Calculated band gap, minimum optical phonon frequency, maximum zone-centre phonon frequency without LO shift and effective electron mass of crystals that contain carbon

The table below lists the band gap, minimum optical phonon frequency, maximum zone-centre phonon frequency without LO shift and effective electron mass of 6 crystals that contain carbon, which I calculated with PBE in ABINIT.

```
crystal   structure  band gap (eV)  min. optical phonon at Γ (cm⁻¹)  max. phonon at Γ, no LO shift (cm⁻¹)  electron mass (mₑ)
CaCN2          R-3m           3.59                            232.8                                2020.6               0.622
SiC7          P-43m           2.69                            526.8                                1211.6               0.423
SrC2           C2/c           2.33                             50.7                                1873.1               0.530
SiC        wurtzite           2.31                            265.9                                 823.6               0.362
Al4C3          R-3m           1.30                            168.5                                 841.6               0.347
CaSc2CO2     I4/mmm           0.64                            116.0                                 667.8               0.275
```

- Crystals with a higher maximum zone-centre phonon frequency without LO shift tend to have a larger effective electron mass as well, although the trend is not without exceptions.
- For Al4C3 and SiC, the trend is reversed: Al4C3 has the higher maximum zone-centre phonon frequency without LO shift of the two (841.6 cm⁻¹ and 823.6 cm⁻¹), but the effective electron mass of Al4C3 (0.347 mₑ) is smaller than that of SiC (0.362 mₑ).
- The smallest effective electron mass in this set is that of CaSc2CO2 (0.275 mₑ), and the largest is that of CaCN2 (0.622 mₑ).

The band gaps reported here were calculated with PBE, which usually underestimates them compared with measurement.